## Calculated minimum optical phonon frequency and mean nearest-neighbour distance for crystals of space group P3m1

This record gives calculated minimum optical phonon frequency and mean nearest-neighbour distance for 16 crystals of space group P3m1. The calculations were run in the unnamed plane-wave code with PBE.

```
crystal     min. optical phonon at Γ (cm⁻¹)  mean nearest-neighbour distance (Å)
GaInB2N4                               83.1                                1.688
HgSiN2                                 70.5                                1.863
Sc2GaInN4                              74.4                                2.065
MgZrSeC                               102.4                                2.215
Ge11C                                  39.9                                2.366
Al3GaIn2P6                             39.7                                2.414
Mg2Zn2SeS3                             45.4                                2.418
Si3Ge5                                 56.4                                2.426
MgZnSe2                                53.6                                2.511
AlGa2SbAs2                             48.3                                2.517
TiMnSbAs                              145.7                                2.598
Cd3TeS2                                29.3                                2.609
Cd3Hg3Se5S                             17.2                                2.668
AlGa2Sb3                               29.0                                2.690
Hg6TeSe4S                              15.2                                2.696
ZnCdTe2                                20.8                                2.742
```

A larger mean nearest-neighbour distance mostly went together with a lower minimum optical phonon frequency. TiMnSbAs and Ge11C went against this trend. TiMnSbAs had the larger mean nearest-neighbour distance of the two (2.598 Å against 2.366 Å), yet its minimum optical phonon frequency was higher: 145.7 cm⁻¹ against 39.9 cm⁻¹.

The mean nearest-neighbour distance of TiMnSbAs (2.598 Å) was close to that of Cd3TeS2 (2.609 Å), while the minimum optical phonon frequency differed markedly, at 145.7 cm⁻¹ and 29.3 cm⁻¹. The largest mean nearest-neighbour distance in the table belonged to ZnCdTe2, at 2.742 Å, and the smallest to GaInB2N4, at 1.688 Å.